## Lithium-doped crystals and their substitution energy and distance to the site's neighbours

For 8 lithium-doped crystals, the substitution energy and distance to the site's neighbours were obtained from r2SCAN calculations carried out with VASP 6.6.1, and the results are collected in the following table.

```
crystal   crystal structure                      defect  substitution energy (eV)  mean distance to neighbours (Å)
Cu4Pd                P4_2/m  Li-doped, cell of 40 atoms                     -0.48                             2.61
CdHg3Te4              P-43m  Li-doped, cell of 32 atoms                     -0.37                             2.73
NaNbS2             P6_3/mmc  Li-doped, cell of 32 atoms                     -0.12                             2.72
Na2MoO4              spinel  Li-doped, cell of 28 atoms                     -0.05                             2.27
Na5BrCl4               R-3m  Li-doped, cell of 30 atoms                      0.15                             2.75
Si7C                  P-43m  Li-doped, cell of 32 atoms                      0.89                             2.03
YAlNi                 P-62m  Li-doped, cell of 27 atoms                      1.21                             2.91
MgZn3O4                P3m1  Li-doped, cell of 32 atoms                      3.48                             1.98
```

Within this set, the distance to the site's neighbours does not follow the substitution energy in any recognizable way.

Defect energies are for neutral defects, with atoms exchanged with the pure elements.